**Films with (11-20) faces: ionisation energy, electron affinity and minimum direct gap**

Set: 6 films with (11-20) faces. Quantities: ionisation energy, electron affinity and minimum direct gap. Source: rev-vdW-DF2 calculations in VASP 6.6.1. The input structures had been relaxed with r2SCAN first.

```
crystal	crystal structure	film	ionisation energy (eV)	electron affinity (eV)	minimum direct gap (eV)
GeC5(11-20)	P3m1	8.3 Å	5.06	4.56	0.818
InSb(11-20)	wurtzite	4.6 Å	5.15	3.82	1.324
In2AsP(11-20)	R3m	10.6 Å	5.15	4.40	0.748
AlGa2As3(11-20)	P3m1	10.0 Å	5.21	4.42	1.148
GaInP2(11-20)	P3m1	4.0 Å	5.79	3.95	1.933
ZnCdSe2(11-20)	P3m1	8.3 Å	5.98	4.34	1.646
```

The ionisation energy spans from 5.06 eV for GeC5(11-20) to 5.98 eV for ZnCdSe2(11-20). A higher ionisation energy usually goes with a larger minimum direct gap in this table. In2AsP(11-20) goes against this. Its ionisation energy is higher than that of GeC5(11-20) (5.15 eV against 5.06 eV). Yet its minimum direct gap is smaller (0.748 eV against 0.818 eV).